What follows is a table of 8 crystals of space group R3 together with their net spin moment per atom and band gap. The values are not measured but calculated, using r2SCAN as implemented in VASP. The mean atomic mass is listed alongside the calculated values, although it follows simply from the composition given by the formula.

```
crystal	net moment per atom (μB)	band gap (eV)	mean atomic mass (u)
NaFeAs2O6	0.5	1.256	32.5
ZnCuSn2O6	0.1	0.000	46.2
NaFeBi2O6	0.5	0.541	59.3
Ta2VMoO6	0.3	0.000	60.5
VIn3O6	0.2	0.174	49.1
NaFeSb2O6	0.5	1.427	41.8
Cr4Se3S3	0.0	0.388	54.1
Ti2CoNiO6	0.5	1.420	30.9
```

The band gap and the net spin moment per atom tend to go together: where the band gap is larger, the net spin moment per atom is mostly larger as well. Compare Cr4Se3S3 and Ta2VMoO6. Although the band gap of Cr4Se3S3 is larger (0.388 eV against 0.000 eV), its net spin moment per atom (0.0 μB) is smaller than the 0.3 μB of Ta2VMoO6. A mean net spin moment per atom of 0.5 μB is found for the 3 crystals that contain sodium, and of 0.2 μB for the rest.